Calculated elastic constant C13, elastic constant C44 and linear thermal expansion coefficient at 300 K are given here for 8 crystals of three elements. The method is PET-OMAD-S, and the program is UPET.

| crystal | structure | C13 (GPa) | C44 (GPa) | linear thermal expansion at 300 K (×10⁻⁶/K) |
|---|---|---|---|---|
| Al4SbAs3 | P3m1 | 33.82 | 27.6 | 3.74 |
| HfNb3B8 | P6/mmm | 176.77 | 229.7 | 5.67 |
| MgZn2O3 | P3m1 | 89.26 | 35.1 | 3.94 |
| VWN2 | P-6m2 | 208.86 | 184.4 | 5.25 |
| BaLiBi | P6_3/mmc | 17.30 | 23.1 | 11.29 |
| ZrMoC2 | P-6m2 | 165.07 | 131.6 | 5.75 |
| TaMoN | P4/nmm | 170.20 | 143.1 | 4.39 |
| CdHg2S3 | I-4m2 | 54.13 | 23.8 | 2.27 |

At 11.29 ×10⁻⁶/K, BaLiBi has the largest linear thermal expansion coefficient at 300 K in the table. At the other end stands CdHg2S3, with 2.27 ×10⁻⁶/K. Sorting the table by the elastic constant C44 does not bring the linear thermal expansion coefficients at 300 K into any clear order.